Crystals of space group Pmmn: calculated band gaps

For 7 crystals of space group Pmmn, band gaps were computed using mBJ in VASP, and the results are collected below. The crystal structures were relaxed beforehand with PBEsol. Mean atomic mass follows from the chemical formula alone and is given for comparison.

```
crystal    band gap (eV)  mean atomic mass (u)
Ca2Mg2OF6          8.065                    24
ScAlN2             1.846                    25
CaZnO2             4.478                    34
YAlN2              1.886                    36
Hf2SiSnO8          4.397                    53
ZrHfO4             5.291                    56
Ta2O5              3.579                    63
```

Here the band gap gives no useful hint about the mean atomic mass. The band gap ranges from 1.846 eV for ScAlN2 to 8.065 eV for Ca2Mg2OF6.